The following table collects the outward shift of the neighbours and defect formation energy for 10 point defects in crystals that contain oxygen. Every entry comes from a calculation with PET-OMat-S in UPET 0.3.1.

```
crystal     crystal structure                                                                 defect  mean outward shift of neighbours (Å)  defect formation energy (eV)
Sr3NbAl2O9              P-3m1                                    Nb-on-Al antisite, cell of 45 atoms                                  0.05                          −3.3
AlAuO2                   R-3m                                           Au vacancy, cell of 27 atoms                                  0.08                          −0.1
LaYAl2O6                  R32                                     La-on-Y antisite, cell of 40 atoms                                  0.11                           0.0
Ti2O                CdI2 type                                           Ti vacancy, cell of 26 atoms                                  0.07                           2.2
SiO2                 P4_2/mnm   O vacancy, −3.6% biaxial strain in the (001) plane, cell of 23 atoms                                 −0.09                           2.3
CaCdH4O4                    –                       H vacancy (site 1 of 2), sheet, cell of 19 atoms                                  0.07                           3.1
LaCu7O12                 Im-3                             Cu vacancy (6-fold site), cell of 39 atoms                                  0.12                           3.5
AlIn3O6                    R3                             In vacancy (site 1 of 3), cell of 39 atoms                                  0.18                           7.8
MgZnO2                 Pmn2_1  Mg vacancy, +0.8% biaxial strain in the (001) plane, cell of 31 atoms                                  0.23                           8.0
SiGeO4                 P2_1/c                                           Si vacancy, cell of 35 atoms                                  0.12                          13.8
```

In most rows, the defect formation energy is higher when the outward shift of the neighbours is larger. This is a tendency rather than a strict rule. An exception appears with the Au vacancy in AlAuO2 and the O vacancy in SiO2. Although the Au vacancy in AlAuO2 has the larger outward shift of the neighbours (0.08 Å against −0.09 Å), its defect formation energy of −0.1 eV is lower than the 2.3 eV of the O vacancy in SiO2. Splitting the table helps here. The 4 crystals that contain aluminium average 1.1 eV in defect formation energy, while the rest average 5.5 eV. The highest defect formation energy in the table belongs to the Si vacancy in SiGeO4 (13.8 eV). The lowest belongs to the Nb-on-Al antisite in Sr3NbAl2O9 (−3.3 eV).

These are neutral defects, and the energies count atoms as exchanged with the pure elements.